The ionisation energy, minimum direct gap and surface energy of 9 films that contain sulfur were computed at the r2SCAN level with the unnamed plane-wave code. The table below gives the results.

```
crystal            crystal structure    film  ionisation energy (eV)  minimum direct gap (eV)  surface energy (J/m²)
In3BiS6(010)                  P2_1/m   7.7 Å                     6.3                      1.7                  0.422
Li2SO4(001)                   P2_1/c   7.9 Å                     7.3                      6.6                  0.309
AgSbS(100)                      Pnma   6.2 Å                     4.9                      1.1                  0.275
Ag2SnSeS2(100)                Cmc2_1  18.3 Å                     5.5                      0.9                  0.192
ZnS(110)                 zinc blende   3.9 Å                     6.3                      3.3                  0.443
TaAgS3(110)                     Cmcm  13.0 Å                     5.5                      0.3                  0.871
Zn2Cd2HgS5(11-20)                R3m   6.0 Å                     6.2                      2.2                  0.402
Na2In3AgS6(010)                 C2/m  17.0 Å                     5.2                      1.7                  0.568
MgCdSeS(11-20)                  P3m1   8.3 Å                     6.5                      2.8                  0.458
```

Across the table, the surface energy ranged from 0.192 J/m² for Ag2SnSeS2(100) to 0.871 J/m² for TaAgS3(110). In this set, the ionisation energy did not follow the surface energy in any clear way.